Runs with SevenNet-l3i5 in SevenNet 0.13.0 give the maximum shift of a host atom, outward shift of the neighbours and defect formation energy of 16 point defects in crystals that contain oxygen shown below.

| crystal | crystal structure | defect | max. shift of a host atom (Å) | mean outward shift of neighbours (Å) | defect formation energy (eV) |
|---|---|---|---|---|---|
| NaLiAl2O4 | C2/m | Na-on-Li antisite, cell of 32 atoms | 0.06 | 0.042 | 0.8 |
| BaO | rock salt | O vacancy, cell of 31 atoms | 0.14 | 0.141 | -0.2 |
| ZrHfO4 | Pc | O vacancy (site 3 of 4), cell of 23 atoms | 0.07 | -0.005 | 6.7 |
| HfGeSn2O8 | Imm2 | O vacancy (site 2 of 4), cell of 35 atoms | 0.35 | 0.004 | 4.3 |
| SiGeO4 | Pmmm | Si vacancy (site 1 of 2), cell of 35 atoms | 0.22 | 0.150 | 13.9 |
| BaSrRu2O6 | Imm2 | O vacancy (site 1 of 3), cell of 29 atoms | 0.40 | 0.078 | 3.0 |
| GeO2 | P4_2/mnm | O vacancy, cell of 23 atoms | 0.15 | -0.017 | 4.2 |
| AlGaO3 | Cm | Ga-on-Al antisite (6-fold site), cell of 30 atoms | 0.08 | 0.063 | 2.9 |
| TaNbO5 | P2_1/m | O vacancy (site 3 of 4), cell of 27 atoms | 0.33 | 0.052 | 5.7 |
| Al2SiO5 | Pnma | O vacancy (next to 1 Al and 1 Si), cell of 31 atoms | 0.29 | -0.280 | 5.8 |
| SnSiO4 | Cmmm | Sn vacancy, +2% biaxial strain in the (001) plane, cell of 23 atoms | 0.38 | 0.136 | 8.1 |
| BaPbO3 | Imma | Pb vacancy, cell of 29 atoms | 0.28 | 0.164 | 6.6 |
| ZrSiO4 | F-43m | O vacancy, cell of 23 atoms | 0.35 | -0.346 | 5.8 |
| Ag2O | CdI2 type | Ag vacancy, cell of 26 atoms | 0.30 | 0.181 | 1.4 |
| Mg2ZnO3 | Immm | Mg vacancy, cell of 29 atoms | 0.18 | 0.154 | 6.8 |
| NaGdO2 | I4_1/amd | O vacancy, cell of 31 atoms | 0.12 | 0.009 | 6.9 |

At the top in outward shift of the neighbours stands the Ag vacancy in Ag2O with 0.181 Å, at the bottom the O vacancy in ZrSiO4 with -0.346 Å. The maximum shift of a host atom and the outward shift of the neighbours show no clear relation here. Crystals that contain silicon (4 in the table) average -0.085 Å in outward shift of the neighbours, against 0.072 Å for the others. The defects are neutral. Their energies refer to atoms exchanged with the pure elements.